## Computed elastic constant C11 and minimum direct gap of crystals with the half-Heusler structure

We calculated the elastic constant C11 and minimum direct gap of 8 crystals with the half-Heusler structure with LDA. The calculations were run in ABINIT, and the results are collected in the table below.

| crystal | C11 (GPa) | minimum direct gap (eV) |
|---|---|---|
| ZrCoP | 335.49 | 2.02 |
| ZrCoAs | 316.99 | 1.97 |
| LiZnP | 145.07 | 1.76 |
| NbFeAs | 372.53 | 1.34 |
| NbFeBi | 315.94 | 1.32 |
| LiZnN | 316.68 | 0.99 |
| LiZnAs | 119.46 | 0.77 |
| LiAgS | 98.36 | 0.42 |

Among these crystals the elastic constant C11 is highest for NbFeAs and lowest for LiAgS, with values of 372.53 GPa and 98.36 GPa. As a rule, crystals with a higher elastic constant C11 also have a larger minimum direct gap, though the tendency is not strict.

NbFeAs and ZrCoAs show an exception. The elastic constant C11 is higher for NbFeAs (372.53 GPa, against 316.99 GPa for ZrCoAs), yet the minimum direct gap of NbFeAs is smaller: 1.34 eV against 1.97 eV. The same departure from the tendency also appears for LiZnN and LiZnP: the elastic constant C11 of LiZnN is higher (316.68 GPa versus 145.07 GPa), but its minimum direct gap is smaller, at 0.99 eV compared with 1.76 eV. Of the crystals listed, 4 contain lithium. Their mean elastic constant C11 is 169.89 GPa, while that of the others is 335.24 GPa. The elastic constant C11 hardly differs between ZrCoAs and NbFeBi, at 316.99 GPa and 315.94 GPa. Their minimum direct gaps, 1.97 eV and 1.32 eV, differ clearly.